The values in the table are the maximum shift of a host atom and defect formation energy of 9 oxygen interstitials in crystals that contain selenium, each calculated with MACE-MPA-0 in MACE 0.3.16.

```
crystal      crystal structure                                                                       defect  max. shift of a host atom (Å)  defect formation energy (eV)
LuTlSe2                   R-3m                                             O interstitial, cell of 29 atoms                           1.17                        -1.474
GeSn2Te2Se                P3m1                                             O interstitial, cell of 25 atoms                           1.00                        -1.417
SnSe                 rock salt                                             O interstitial, cell of 33 atoms                           0.36                        -1.230
PbSe                 rock salt                                             O interstitial, cell of 33 atoms                           0.55                        -0.581
In2CdSe4                 P-42m                                             O interstitial, cell of 29 atoms                           0.54                        -0.472
InCuSe2                  P-4m2                                             O interstitial, cell of 33 atoms                           0.58                        -0.350
Zn2TeSe                     Cm  O interstitial, −1.5% biaxial strain in the (11-20) plane, cell of 33 atoms                           0.59                        -0.261
BaSc2Se4O12                P-1                                             O interstitial, cell of 39 atoms                           0.61                        -0.130
CaSeO4                  P6_222                                             O interstitial, cell of 37 atoms                           1.29                         1.630
```

The largest maximum shift of a host atom belonged to the O interstitial in CaSeO4 (1.29 Å), the smallest to the O interstitial in SnSe (0.36 Å). No clear link between the defect formation energy and the maximum shift of a host atom emerged from these values.

Here the defects were neutral. Atoms added or removed were exchanged with the pure elements, and the energies reflect that.